**The Debye temperature, effective electron mass and longitudinal speed of sound of crystals of two elements**

The table lists the Debye temperature, effective electron mass and longitudinal speed of sound of 13 crystals of two elements, calculated with PBE in GPAW.

| crystal | elastic Debye temperature (K) | electron mass (mₑ) | longitudinal speed of sound (km/s) |
|---|---|---|---|
| InI (CsCl type) | 107.1 | 0.30 | 2.21 |
| TeSe5 (C2) | 138.2 | 0.18 | 2.18 |
| PbS (rock salt) | 224.1 | 0.15 | 3.57 |
| KCl (rock salt) | 229.7 | 0.45 | 3.90 |
| SrS (rock salt) | 327.2 | 0.43 | 5.08 |
| Li3Sb (P6_3/mmc) | 344.5 | 0.29 | 4.54 |
| ZnS (wurtzite) | 348.6 | 0.17 | 5.32 |
| MnF2 (P4_2/mnm) | 371.2 | 0.53 | 5.69 |
| AlAs (wurtzite) | 377.6 | 0.19 | 5.75 |
| LiCl (rock salt) | 410.1 | 0.47 | 5.47 |
| GaP (zinc blende) | 421.3 | 0.09 | 6.07 |
| SnO2 (rutile) | 514.2 | 0.17 | 6.59 |
| AlP (wurtzite) | 533.6 | 0.33 | 7.89 |

No clear connection between the effective electron mass and the Debye temperature can be read from this table. With 0.53 mₑ, the effective electron mass of MnF2 is the largest in the table. The effective electron mass of GaP, 0.09 mₑ, is the smallest.